## Change in volume per atom, gap between filled and empty levels and distance to the site's neighbours in a set of point defects in crystals that contain nitrogen

Calculations with r2SCAN0, run in the unnamed code, provide the change in volume per atom, gap between filled and empty levels and distance to the site's neighbours of the 6 point defects in crystals that contain nitrogen listed below.

```json
[
  {"crystal": "Mg2PN3", "crystal structure": "Cmc2_1", "defect": "In-doped, cell of 48 atoms", "change in volume (%)": 1.8, "gap between filled and empty levels (eV)": 2.0, "mean distance to neighbours (Å)": 2.30},
  {"crystal": "CuPN2", "crystal structure": "I-42d", "defect": "Cl-doped, cell of 32 atoms", "change in volume (%)": 6.0, "gap between filled and empty levels (eV)": 2.8, "mean distance to neighbours (Å)": 2.15},
  {"crystal": "SiGe4SnN8", "crystal structure": "I-4", "defect": "Al-doped, cell of 28 atoms", "change in volume (%)": 0.3, "gap between filled and empty levels (eV)": 2.4, "mean distance to neighbours (Å)": 1.87},
  {"crystal": "Y2C3N6", "crystal structure": "C2/m", "defect": "8.33% As", "change in volume (%)": 24.5, "gap between filled and empty levels (eV)": 3.9, "mean distance to neighbours (Å)": 1.79},
  {"crystal": "Mg3BN3", "crystal structure": "P6_3/mmc", "defect": "16.7% Ge", "change in volume (%)": 2.1, "gap between filled and empty levels (eV)": 2.4, "mean distance to neighbours (Å)": 1.74},
  {"crystal": "CuBC4N4", "crystal structure": "P-43m", "defect": "P-doped, cell of 40 atoms", "change in volume (%)": 2.6, "gap between filled and empty levels (eV)": 5.0, "mean distance to neighbours (Å)": 1.52}
]
```

At the upper end of the range of gaps between filled and empty levels stands P-doped CuBC4N4 with 5.0 eV, and at the lower end In-doped Mg2PN3 with 2.0 eV. A larger change in volume per atom is usually accompanied by a larger gap between filled and empty levels in this table. Not every crystal fits. In-doped Mg2PN3 has a larger change in volume per atom than Al-doped SiGe4SnN8 (1.8 % against 0.3 %), but a smaller gap between filled and empty levels (2.0 eV against 2.4 eV).